This memo covers 13 films with (0001) faces. Their surface energy and mean nearest-neighbour distance come from MACE-MPA-0 calculations run in MACE 0.3.16 and are given in the table that follows.

| crystal | crystal structure | film | surface energy (J/m²) | mean nearest-neighbour distance (Å) |
|---|---|---|---|---|
| Na3P(0001) | P6_3/mmc | 17.7 Å | 0.35 | 2.9055 |
| Li2AuP(0001) | P6_3/mmc | 15.5 Å | 0.42 | 2.5377 |
| ZnSnO3(0001) | R-3 | 9.5 Å | 0.48 | 2.0001 |
| GeO2(0001) | P3_121 | 9.5 Å | 0.49 | 1.7566 |
| CdSnO3(0001) | R-3 | 15.0 Å | 0.63 | 2.1098 |
| Ag(0001) | P6_3/mmc | 12.1 Å | 0.70 | 2.9383 |
| MgO(0001) | P6_3/mmc | 8.5 Å | 0.77 | 2.0185 |
| Gd2O3(0001) | P-3m1 | 17.5 Å | 0.79 | 2.3209 |
| Sn3N4(0001) | P6_3/m | 3.4 Å | 0.84 | 2.0627 |
| Cu3Ge(0001) | P6_3/mmc | 12.5 Å | 0.89 | 2.6056 |
| Rh(0001) | hcp | 4.3 Å | 1.81 | 2.6934 |
| Co(0001) | P6_3/mmc | 13.9 Å | 2.24 | 2.4503 |
| Re(0001) | P6_3/mmc | 11.2 Å | 2.79 | 2.6909 |

In this table, surface energy and mean nearest-neighbour distance show no clear relation to each other. The surface energy spans a range from 0.35 J/m² for Na3P(0001) up to 2.79 J/m² for Re(0001).